## Table: maximum atomic spin moment and work function of films with (11-20) faces

Entries: 6 films with (11-20) faces. Columns: maximum atomic spin moment and work function, as calculated with r2SCAN in VASP. These calculations use structures previously relaxed with PBE.

```
crystal,crystal structure,film,max. spin moment of an atom (μB),work function (eV)
Co2Ir(11-20),CdI2 type,6.6 Å,2.1,4.58
CoNiPd(11-20),P3m1,5.3 Å,2.1,4.44
PrHg2(11-20),P6/mmm,5.1 Å,2.5,3.59
FeNi(11-20),R-3m,3.8 Å,3.1,3.97
FeCo(11-20),WC type,8.7 Å,3.1,4.09
CrSb(11-20),NiAs type,4.0 Å,3.5,5.42
```

Of all entries, CrSb(11-20) has the largest work function at 5.42 eV, while PrHg2(11-20) has the smallest at 3.59 eV. Knowing the maximum atomic spin moment of a crystal here says little about its work function.